Minimum direct gaps of crystals that contain gallium

Calculated values of the minimum direct gaps for 10 crystals that contain gallium are summarized below. The calculations used HSE06 as implemented in VASP 6.6.1. The calculations start from structures that had been relaxed with r2SCAN. Only the mean atomic mass is not a computed quantity here, as it is determined by the formula.

\begin{tabular}{lrrr}
\hline
crystal & structure & mean atomic mass (u) & minimum direct gap (eV) \\
\hline
GaIn5N6 & P3m1 & 60.66 & 0.9 \\
Al3GaSb4 & R3m & 79.71 & 1.3 \\
GaInN2 & P-6m2 & 53.14 & 1.3 \\
GaInN2 & P3m1 & 53.14 & 1.4 \\
Ga3AlAs4 & R3m & 66.98 & 1.6 \\
AlGaCu2S4 & I-42m & 44.00 & 2.2 \\
MgGa2Se4 & I-42m & 68.52 & 2.2 \\
Al4GaP5 & I-4 & 33.25 & 2.8 \\
ScAl2Ga3N6 & P-4m2 & 32.68 & 3.8 \\
ScGaO3 & R-3c & 32.54 & 5.0 \\
\hline
\end{tabular}

Among these crystals, ScGaO3 has the largest minimum direct gap, 5.0 eV, and GaIn5N6 the smallest, 0.9 eV. A larger minimum direct gap is mostly accompanied by a lower mean atomic mass in this set, though not in every case. Compared with GaInN2 (P-6m2), MgGa2Se4 has a larger minimum direct gap (2.2 eV versus 1.3 eV) but a mean atomic mass that is higher (68.52 u versus 53.14 u), contrary to the general tendency.